## Results for distance to the site's neighbours and change in volume per atom of point defects in crystals that contain carbon

In the table that follows, 17 point defects in crystals that contain carbon are listed together with their distance to the site's neighbours and change in volume per atom, as calculated with PBEsol in GPAW.

```json
[
  {"crystal": "K2PtC2", "crystal structure": "P-3m1", "defect": "8.33% B", "mean distance to neighbours (Å)": 1.406, "change in volume (%)": 1.375},
  {"crystal": "CO2", "crystal structure": "P4_12_12", "defect": "25% B", "mean distance to neighbours (Å)": 1.461, "change in volume (%)": 4.967},
  {"crystal": "Si5SnC6", "crystal structure": "Cm", "defect": "B-doped, cell of 24 atoms", "mean distance to neighbours (Å)": 1.747, "change in volume (%)": -2.914},
  {"crystal": "CuCSN", "crystal structure": "R3m", "defect": "25% Co", "mean distance to neighbours (Å)": 1.848, "change in volume (%)": -3.244},
  {"crystal": "Si5Ge2C3", "crystal structure": "Cm", "defect": "16.7% B", "mean distance to neighbours (Å)": 1.994, "change in volume (%)": 1.999},
  {"crystal": "CrWCN", "crystal structure": "Pmm2", "defect": "25% V", "mean distance to neighbours (Å)": 2.104, "change in volume (%)": 0.877},
  {"crystal": "SiC", "crystal structure": "Cmc2_1", "defect": "25% In, +2% biaxial strain in the (11-20) plane", "mean distance to neighbours (Å)": 2.109, "change in volume (%)": 4.091},
  {"crystal": "TiMoC", "crystal structure": "P3m1", "defect": "25% O", "mean distance to neighbours (Å)": 2.124, "change in volume (%)": -0.554},
  {"crystal": "TiC", "crystal structure": "zinc blende", "defect": "B-doped, cell of 32 atoms", "mean distance to neighbours (Å)": 2.136, "change in volume (%)": 0.811},
  {"crystal": "MoC", "crystal structure": "P6_3/mmc", "defect": "Ti-doped, cell of 32 atoms", "mean distance to neighbours (Å)": 2.202, "change in volume (%)": 0.183},
  {"crystal": "Zr3W3C5", "crystal structure": "Cm", "defect": "11.1% Hf", "mean distance to neighbours (Å)": 2.247, "change in volume (%)": -0.170},
  {"crystal": "TaNbC", "crystal structure": "P3m1", "defect": "8.33% Sc", "mean distance to neighbours (Å)": 2.257, "change in volume (%)": 0.401},
  {"crystal": "Zr3NbC4", "crystal structure": "R-3m", "defect": "Ta-doped, cell of 32 atoms", "mean distance to neighbours (Å)": 2.258, "change in volume (%)": -0.950},
  {"crystal": "Hf2CN", "crystal structure": "R-3m", "defect": "12.5% Sn", "mean distance to neighbours (Å)": 2.314, "change in volume (%)": 1.183},
  {"crystal": "Si3Ge4C", "crystal structure": "R3m", "defect": "As-doped, cell of 32 atoms", "mean distance to neighbours (Å)": 2.403, "change in volume (%)": 0.107},
  {"crystal": "V2AlC", "crystal structure": "P6_3/mmc", "defect": "Hg-doped, cell of 32 atoms", "mean distance to neighbours (Å)": 2.843, "change in volume (%)": 1.655},
  {"crystal": "Ti2AlC", "crystal structure": "P6_3/mmc", "defect": "12.5% Zn", "mean distance to neighbours (Å)": 2.951, "change in volume (%)": -0.069}
]
```

Within this set of crystals, the distance to the site's neighbours shows no evident dependence on the change in volume per atom.